## Density, volume per atom and band gap across a set of crystals that contain iodine

We calculated the density, volume per atom and band gap of 8 crystals that contain iodine with optB88-vdW, using CP2K. The results are shown in the table below. The mean atomic mass is given for reference. It follows from the formula and is not something the calculations produce.

| crystal | structure | density (g/cm³) | volume per atom (Å³) | mean atomic mass (u) | band gap (eV) |
|---|---|---|---|---|---|
| YPbAsI2 | P-6m2 | 4.59 | 45.220 | 125.0 | 0.680 |
| CdGe2I6 | P-3m1 | 4.97 | 37.821 | 113.2 | 2.080 |
| CdI2 | P3m1 | 5.40 | 37.572 | 122.1 | 2.426 |
| HgPI2N | Amm2 | 5.01 | 33.080 | 99.9 | 1.088 |
| LiScI2N2 | P2_1/c | 3.28 | 28.179 | 55.6 | 0.000 |
| LaYC2I2 | Cm | 5.20 | 26.918 | 84.3 | 0.000 |
| WMoP2I2 | Pmc2_1 | 6.94 | 23.766 | 99.3 | 0.000 |
| ReWMo2P4I4 | Pm | 6.95 | 23.756 | 99.5 | 0.000 |

Comparing any two crystals in the table, the one with the higher mean atomic mass will usually have the larger band gap too. This is a general pattern rather than a rule without exceptions. One exception is given by YPbAsI2 and CdGe2I6, with values of mean atomic mass of 125.0 u and 113.2 u and values of band gap of 0.680 eV and 2.080 eV. Here the crystal with the higher mean atomic mass, YPbAsI2, has the smaller band gap. Looking only at the mean atomic mass, we could hardly tell HgPI2N (99.9 u) from ReWMo2P4I4 (99.5 u). Their band gap, however, is clearly different, with 1.088 eV for HgPI2N and 0.000 eV for ReWMo2P4I4.